**Calculated formation energy and volume per atom of crystals that contain lanthanum**

The table lists the formation energy and volume per atom of 13 crystals that contain lanthanum, calculated with PBEsol in VASP. Unlike the other columns, the mean atomic mass requires no calculation beyond the formula.

```
crystal,formation energy (eV/atom),volume per atom (Å³),mean atomic mass (u)
LaZn (CsCl type),-0.283,25.078,102.1
LaInRh2Bi (I4mm),-0.439,22.441,133.7
SrLaNi2S6 (Fm-3m),-0.980,18.212,53.6
La2Ni4Si3Ge (Amm2),-0.808,16.125,66.9
Ba2LaAg3O7 (Pmmm),-1.629,15.530,65.3
LaEuVPO8 (I-4m2),-2.962,13.849,41.7
LaNdCrO4 (I4mm),-2.882,13.807,57.0
LaCeH4 (R-3m),-0.590,13.764,47.2
BaLaAlO4 (I4mm),-3.200,13.319,52.5
La2Sc4GaInN8 (Cmmm),-1.164,13.157,47.1
LaAgF4 (P-6m2),-2.946,12.881,53.8
CaLaNi2C6 (Fm-3m),1.434,11.553,36.8
LaH3O3 (P6_3/m),-2.029,9.824,27.1
```

Crystals with a higher mean atomic mass tend to have a larger volume per atom. An exception is LaAgF4: its mean atomic mass is higher than that of LaEuVPO8 (53.8 u against 41.7 u), yet its volume per atom is smaller (12.881 Å³ against 13.849 Å³). No crystal in the table exceeds LaZn in volume per atom (25.078 Å³), and none falls below LaH3O3 (9.824 Å³).